# Computed formation energy, shear modulus, density and Debye temperature of selected crystals of three elements

The calculations used PET-OMat-S as implemented in UPET. They were carried out for 8 crystals of three elements. The table gives the resulting formation energy, shear modulus, density and Debye temperature.

```
crystal,formation energy (eV/atom),shear modulus (GPa),density (g/cm³),elastic Debye temperature (K)
Sc5GaN6 (P-62m),-1.58,73,3.95,603
VCrB2 (C2/m),-0.69,220,5.94,970
YSc3N (Pm-3m),-0.54,23,3.92,301
Ta5CrC6 (C2/m),-0.48,160,13.01,524
Al6SbAs5 (Cm),-0.41,38,3.71,362
FeCo3Si2 (Cm),-0.39,59,7.39,427
In2Pd2Bi (P3m1),-0.34,19,9.66,168
Sn4TeS3 (Pm-3m),-0.32,22,5.33,226
```

The Debye temperature ranges from 168 K for In2Pd2Bi to 970 K for VCrB2. In most pairs of crystals, the one with the higher Debye temperature also has the higher shear modulus. Sc5GaN6 does not fit this pattern when set beside Ta5CrC6. Its Debye temperature is higher, 603 K against 524 K. Its shear modulus is lower, 73 GPa against 160 GPa.